Computed degree of spin polarisation near the Fermi level, maximum atomic spin moment and density of states near the Fermi level across crystals that contain ruthenium

This table collects calculated degree of spin polarisation near the Fermi level, maximum atomic spin moment and density of states near the Fermi level for 11 crystals that contain ruthenium, obtained with PBE in VASP 6.6.1. The mean atomic mass requires no calculation beyond the formula itself. These calculations do not show whether all of these crystals can be made, and some exist only on paper.

```
crystal     structure  degree of spin polarisation (%)  mean atomic mass (u)  max. spin moment of an atom (μB)  DOS within 0.2 eV of the Fermi level (states/eV per atom)
Au4Ru            R-3m                             3.64                   178                             0.924                                                       0.68
CaRu2PbO6      P4/mmm                             4.67                    55                             1.281                                                       0.44
Co2NiRu          Pmm2                             7.75                    69                             1.689                                                       1.23
SmRuSi         P4/nmm                            86.77                    93                             5.498                                                       2.66
AlFeNiRu        F-43m                            63.98                    61                             2.921                                                       0.81
CaRu2PbO6        Imm2                            30.85                    55                             1.131                                                       0.62
MnNi4Pt2Ru       Pmm2                             4.34                    98                             3.628                                                       1.23
Rb2RuF6         P-3m1                           100.00                    43                             1.537                                                       0.74
YRu3SiSn        P-6m2                            12.57                    90                             0.202                                                       0.93
Sc2AlRuO6          R3                            98.01                    31                             0.747                                                       0.52
CoRuH3           Cmcm                            61.95                    33                             1.417                                                       0.72
```

In this table, maximum atomic spin moment and density of states near the Fermi level tend to rise together. CaRu2PbO6 (P4/mmm) has a larger maximum atomic spin moment than YRu3SiSn (1.281 μB against 0.202 μB), yet its density of states near the Fermi level is lower: 0.44 states/eV per atom against 0.93 states/eV per atom. The largest maximum atomic spin moment in the table belongs to SmRuSi (5.498 μB), the smallest to YRu3SiSn (0.202 μB).